## Computed mean nearest-neighbour distance and density of selected crystals of space group F-43m

Calculations were carried out with VASP at the PBEsol level for 6 crystals of space group F-43m. The mean nearest-neighbour distance and density obtained are listed below. Unlike the other quantities, the mean atomic mass follows from the composition alone and was not obtained from the calculations.

| crystal | mean atomic mass (u) | mean nearest-neighbour distance (Å) | density (g/cm³) |
|---|---|---|---|
| Ga2SbAs | 84.0 | 2.51 | 5.44 |
| BeWO4 | 42.8 | 1.64 | 3.55 |
| BaSrZrPdO6 | 51.9 | 2.16 | 6.55 |
| NbNi4Sn | 74.4 | 2.51 | 9.65 |
| Be5Pt | 40.0 | 2.22 | 7.60 |
| YScGaAu | 100.1 | 2.99 | 8.05 |

Where the mean atomic mass is higher, the mean nearest-neighbour distance is mostly larger too. A departure from this tendency is seen for BeWO4 and Be5Pt. Although the mean atomic mass of BeWO4 (42.8 u) is higher than that of Be5Pt (40.0 u), its mean nearest-neighbour distance is smaller, at 1.64 Å against 2.22 Å. Among the crystals listed, the mean nearest-neighbour distance is largest for YScGaAu, at 2.99 Å, and smallest for BeWO4, at 1.64 Å.